Each of the 6 films with (110) faces that contain rhenium below is given with its surface energy, density of states near the Fermi level and work function. These were calculated with PBE in GPAW.

```
crystal,crystal structure,film,surface energy (J/m²),DOS within 0.2 eV of the Fermi level (states/eV per atom),work function (eV)
Ta2RuRe(110),Heusler,4.5 Å,2.5,0.74,4.377
ReMoTe2S2(110),Imm2,5.1 Å,0.4,0.40,4.627
TaReSi4(110),C2/m,9.0 Å,1.8,0.42,4.863
HfReTe2S2(110),Imm2,15.8 Å,0.3,0.35,4.688
Ti2RuRe(110),Heusler,4.4 Å,2.6,1.15,4.440
TiTaRe2(110),Heusler,8.9 Å,3.0,0.86,4.686
```

The density of states near the Fermi level ranges from 0.35 states/eV per atom for HfReTe2S2(110) to 1.15 states/eV per atom for Ti2RuRe(110). The density of states near the Fermi level and the surface energy tend to go together. A higher density of states near the Fermi level usually comes with a higher surface energy. Ti2RuRe(110) and TiTaRe2(110) go against this. The density of states near the Fermi level of Ti2RuRe(110) is higher, 1.15 states/eV per atom against 0.86 states/eV per atom. Yet its surface energy is lower, 2.6 J/m² against 3.0 J/m².